# Films with (101) faces that contain oxygen: electron affinity, mean nearest-neighbour distance and surface energy

Using r2SCAN in the unnamed plane-wave code, I worked out the electron affinity, mean nearest-neighbour distance and surface energy for 18 films with (101) faces that contain oxygen, and these calculated values make up the table below.

| crystal | crystal structure | film | electron affinity (eV) | mean nearest-neighbour distance (Å) | surface energy (J/m²) |
|---|---|---|---|---|---|
| BeO(101) | P4_2/mnm | 7.0 Å | 1.33 | 1.544 | 1.8 |
| HfGeO4(101) | I4_1/a | 13.2 Å | 2.33 | 1.817 | 1.8 |
| MgTaNbO6(101) | P-42_1m | 8.4 Å | 4.84 | 1.896 | 1.3 |
| HfO2(101) | P4_2/nmc | 11.9 Å | 2.26 | 2.059 | 1.3 |
| ZrO2(101) | P4_2/nmc | 11.8 Å | 2.87 | 2.067 | 1.3 |
| SiO2(101) | P4_12_12 | 8.2 Å | 2.80 | 1.623 | 1.2 |
| GdNbO4(101) | I4_1/a | 9.4 Å | 1.58 | 1.936 | 1.2 |
| HfSnO4(101) | I4_1/amd | 9.7 Å | 4.02 | 1.953 | 1.2 |
| Sr3Al2O6(101) | I4/mmm | 11.0 Å | 1.77 | 2.022 | 1.0 |
| LaClO(101) | P4/nmm | 14.2 Å | 1.94 | 2.569 | 1.0 |
| LaNbO4(101) | I4_1/a | 4.9 Å | 2.14 | 1.918 | 0.9 |
| Ba3Lu2O6(101) | I4/mmm | 4.2 Å | 1.23 | 2.232 | 0.7 |
| CaWO4(101) | I4_1/a | 9.5 Å | 1.55 | 1.875 | 0.7 |
| CaMoO4(101) | I4_1/a | 9.5 Å | 2.28 | 1.864 | 0.7 |
| TiO2(101) | I4_1/amd | 7.0 Å | 4.74 | 1.851 | 0.6 |
| Bi2TeO2(101) | I4/mmm | 11.4 Å | 3.27 | 2.389 | 0.4 |
| BiVO4(101) | I4_1/a | 14.0 Å | 3.60 | 1.798 | 0.4 |
| CO2(101) | P4_12_12 | 9.9 Å | 4.34 | 1.299 | -0.1 |

The electron affinity ranges from 1.23 eV for Ba3Lu2O6(101) up to 4.84 eV for MgTaNbO6(101). The electron affinity and the mean nearest-neighbour distance do not appear to be related in any obvious way here.